### Computed band gap, density and lattice parameter a for crystals of space group Pmm2 that contain phosphorus

For 10 crystals of space group Pmm2 that contain phosphorus, the band gap, density and lattice parameter a were calculated with PBE+D4 using CP2K, and the results are given in the following table.

```json
[
  {"crystal": "In4SbAsP2", "band gap (eV)": 0.00, "density (g/cm³)": 5.18, "a (Å)": 4.336},
  {"crystal": "In6Sb3AsP2", "band gap (eV)": 0.00, "density (g/cm³)": 5.35, "a (Å)": 4.441},
  {"crystal": "Ga6Sb3AsP2", "band gap (eV)": 0.15, "density (g/cm³)": 5.15, "a (Å)": 4.125},
  {"crystal": "AlB3P4", "band gap (eV)": 0.30, "density (g/cm³)": 2.25, "a (Å)": 3.341},
  {"crystal": "Al2In2SbAs2P", "band gap (eV)": 0.53, "density (g/cm³)": 4.62, "a (Å)": 4.205},
  {"crystal": "Al4SbAs2P", "band gap (eV)": 0.71, "density (g/cm³)": 3.62, "a (Å)": 4.057},
  {"crystal": "Al6Sb3AsP2", "band gap (eV)": 0.87, "density (g/cm³)": 3.69, "a (Å)": 4.137},
  {"crystal": "Al2In2AsP3", "band gap (eV)": 1.29, "density (g/cm³)": 3.99, "a (Å)": 4.037},
  {"crystal": "Al2Ga2AsP3", "band gap (eV)": 1.39, "density (g/cm³)": 3.59, "a (Å)": 3.894},
  {"crystal": "Al2GaInAsP3", "band gap (eV)": 1.44, "density (g/cm³)": 3.81, "a (Å)": 3.967}
]
```

No crystal in the table exceeded In6Sb3AsP2 in lattice parameter a (4.441 Å), and none fell below AlB3P4 (3.341 Å). A larger lattice parameter a was usually found in the crystals whose density was higher. One exception was Al2In2AsP3, whose density of 3.99 g/cm³ was higher than the 3.69 g/cm³ of Al6Sb3AsP2, while its lattice parameter a, 4.037 Å, was smaller than that of Al6Sb3AsP2, 4.137 Å. The series Al6Sb3AsP2 4.137 Å, Ga6Sb3AsP2 4.125 Å, In6Sb3AsP2 4.441 Å differed only in one element, taken from successive rows of the same group, yet the lattice parameter a went up at some steps and down at others. The 6 crystals that contain antimony had a mean lattice parameter a of 4.217 Å, compared with 3.810 Å for the others. Calculations of this type could not tell whether each of the crystals was possible to make, and a number of them existed only on paper.